# Data brief: density of states near the Fermi level and net spin moment per atom of crystals of two elements

Calculated values of density of states near the Fermi level and net spin moment per atom are given for 12 crystals of two elements. The calculations used PBE+rVV10L in VASP. Each structure had first been relaxed with PBE.

```
crystal,structure,DOS within 0.2 eV of the Fermi level (states/eV per atom),net moment per atom (μB)
TaMn,Cmmm,1.006,0.29
AlFe,CsCl type,1.122,0.35
FeCu4,R-3m,0.520,0.51
ScCo2,cubic Laves,1.116,0.59
FeAu4,R-3m,0.605,0.60
CoCu,R-3m,0.935,0.79
FePd4,R-3m,1.192,0.82
MnGa,P4/mmm,0.481,1.25
CrSb,NiAs type,0.564,1.41
FeCo,R-3m,1.092,2.09
FeCo,Cmmm,1.093,2.12
FeCo,CsCl type,0.710,2.27
```

Of all the entries, FeCo (CsCl type) has the largest net spin moment per atom, at 2.27 μB. The smallest net spin moment per atom, 0.29 μB, is found for TaMn. In this table the density of states near the Fermi level and the net spin moment per atom show no clear relation.